For 12 crystals of three elements we calculated the Fermi velocities with WC in FLEUR, and the results are in the table below. The structures used here come from an earlier relaxation with LDA. The mean atomic mass in the table comes straight from the formula, not from the calculations.

| crystal | structure | mean Fermi velocity (×10⁵ m/s) | mean atomic mass (u) |
|---|---|---|---|
| TaNbP2 | P3m1 | 2.234 | 83.95 |
| ZrMoN2 | P-3m1 | 3.691 | 53.80 |
| TiMoN2 | P-3m1 | 3.755 | 42.96 |
| HfMoN2 | P-3m1 | 3.925 | 75.61 |
| ZrTiSi2 | Cmmm | 4.104 | 48.82 |
| HfTiSi2 | Cmmm | 4.276 | 70.63 |
| CrWB2 | Amm2 | 4.294 | 64.36 |
| TiTaSi2 | Cmmm | 4.584 | 71.25 |
| HfTiSi2 | Pmmm | 4.809 | 70.63 |
| TiMoSi2 | Pmmm | 5.057 | 50.00 |
| LiPbBi | half-Heusler | 5.361 | 141.04 |
| TiTaN2 | P4/mmm | 9.023 | 64.21 |

For these crystals, knowing the Fermi velocity tells you little about the mean atomic mass. In the series TiMoN2 3.755 ×10⁵ m/s, ZrMoN2 3.691 ×10⁵ m/s, HfMoN2 3.925 ×10⁵ m/s, only one element changes, moving down a group, but the Fermi velocity neither rises nor falls all the way.